## Computed energy above the bulk, ionisation energy, electron affinity and minimum direct gap of selected sheets that contain bismuth

Below are the energy above the bulk, ionisation energy, electron affinity and minimum direct gap of 8 sheets that contain bismuth. None of these values is measured: each was calculated with PBE+D3, using CP2K.

```
crystal	form	energy above the bulk (J/m²)	ionisation energy (eV)	electron affinity (eV)	minimum direct gap (eV)
BiSbTe3	2 layers	0.3	4.20	3.8	0.457
Bi2Te3	3 layers	0.4	5.09	4.6	0.453
Bi2S2O	2 layers	0.7	5.19	4.5	0.738
BiSbTe2Se	single layer	0.4	5.22	4.5	1.096
InBiSe3	single layer	0.4	5.77	5.1	0.660
Bi2Se2S	single layer	0.4	6.15	5.2	1.263
Bi2S3	2 layers	0.4	6.34	5.6	0.703
InBi2SbS6	single layer	0.4	6.61	5.3	1.535
```

- Of the crystals in the table, Bi2S3 has the largest electron affinity (5.6 eV) and BiSbTe3 the smallest electron affinity (3.8 eV).
- The electron affinity and the ionisation energy broadly move together. A crystal with a larger electron affinity will usually have a higher ionisation energy, though not always.
- The trend does not hold everywhere. Compare Bi2Te3 and BiSbTe2Se, with an electron affinity of 4.6 eV and 4.5 eV respectively. Although Bi2Te3 has the larger electron affinity, its ionisation energy of 5.09 eV is lower than the 5.22 eV found for BiSbTe2Se.
- The mean electron affinity is 4.3 eV among the 3 crystals that contain tellurium and 5.1 eV among the remainder.